The following effective hole mass, mean nearest-neighbour distance, effective electron mass and minimum direct gap of 12 crystals that contain oxygen come from calculations I ran in CP2K with revPBE+D3(BJ).

| crystal | structure | hole mass (mₑ) | mean nearest-neighbour distance (Å) | electron mass (mₑ) | minimum direct gap (eV) |
|---|---|---|---|---|---|
| RbNaI2O8 | R-3m | 3.183 | 2.00 | 0.65 | 1.802 |
| Si2SnO6 | C2 | 2.808 | 1.66 | 0.58 | 3.638 |
| RbAgO | P4/nmm | 3.194 | 2.27 | 0.52 | 0.608 |
| Li2AlGaO4 | C2/m | 1.159 | 1.97 | 0.49 | 5.076 |
| SiO2 | rutile | 1.296 | 1.77 | 0.49 | 5.358 |
| Zn3N2O8 | P2_1/c | 1.985 | 1.54 | 0.40 | 3.342 |
| Al2O3 | C2/m | 3.773 | 1.79 | 0.39 | 5.128 |
| RbNaO | P4/nmm | 2.881 | 2.39 | 0.38 | 1.081 |
| Ge2N2O | Cmc2_1 | 1.816 | 1.80 | 0.34 | 3.044 |
| Si2GeSnO8 | Pmmm | 1.480 | 1.83 | 0.28 | 2.056 |
| SrPbO2 | Pma2 | 0.274 | 2.39 | 0.22 | 1.098 |
| SiGeSn2O8 | P2/m | 1.561 | 1.89 | 0.20 | 1.104 |

Where the minimum direct gap is larger, the mean nearest-neighbour distance tends to be smaller. The tendency does not hold for Li2AlGaO4 and Ge2N2O. Although Li2AlGaO4 has the larger minimum direct gap, 5.076 eV compared with 3.044 eV, its mean nearest-neighbour distance of 1.97 Å is larger than the 1.80 Å of Ge2N2O. There is a further exception in my results. For Al2O3 I obtain a minimum direct gap of 5.128 eV and a mean nearest-neighbour distance of 1.79 Å, whereas for Zn3N2O8 the values are 3.342 eV and 1.54 Å. So Al2O3 has the larger minimum direct gap, yet its mean nearest-neighbour distance is larger than that of Zn3N2O8. SrPbO2 and SiGeSn2O8 have nearly the same minimum direct gap (1.098 eV and 1.104 eV) but clearly different mean nearest-neighbour distance (2.39 Å and 1.89 Å). These results say nothing about whether each crystal can actually be made. Some of them exist only on paper.